For 10 crystals that contain silver, the table gives the bulk modulus, product of resistivity and mean free path and mean nearest-neighbour distance. These values come from calculations with PBEsol, carried out in VASP 6.6.1.

```
crystal	structure	bulk modulus (GPa)	resistivity × mean free path (×10⁻¹⁶ Ω m²)	mean nearest-neighbour distance (Å)
Ag2F	CdI2 type	105.8	22.7	2.4513
AlAg	WC type	106.2	12.5	2.7625
AgPtMo2	Pmm2	250.6	12.3	2.7115
LiAg2Sn	Heusler	75.0	11.9	2.8354
Li2CdAg3	P-3m1	65.8	10.4	2.6910
LaAg	CsCl type	57.6	10.1	3.2496
Ag3Sn	Cu3Au type	101.2	9.4	2.9503
FeAg3	Cu3Au type	122.7	8.6	2.8124
Ni3Ag	Cu3Au type	189.2	6.6	2.5642
AgRh3	Cu3Au type	236.3	4.8	2.7205
```

No crystal in the table exceeds Ag2F in product of resistivity and mean free path, which reaches 22.7 ×10⁻¹⁶ Ω m² there, and none falls below AgRh3, at 4.8 ×10⁻¹⁶ Ω m². If we set the product of resistivity and mean free path against the bulk modulus, no clear pattern emerges for these crystals. AlAg and AgPtMo2 have nearly the same product of resistivity and mean free path, 12.5 ×10⁻¹⁶ Ω m² and 12.3 ×10⁻¹⁶ Ω m², yet their bulk moduli differ clearly: 106.2 GPa against 250.6 GPa.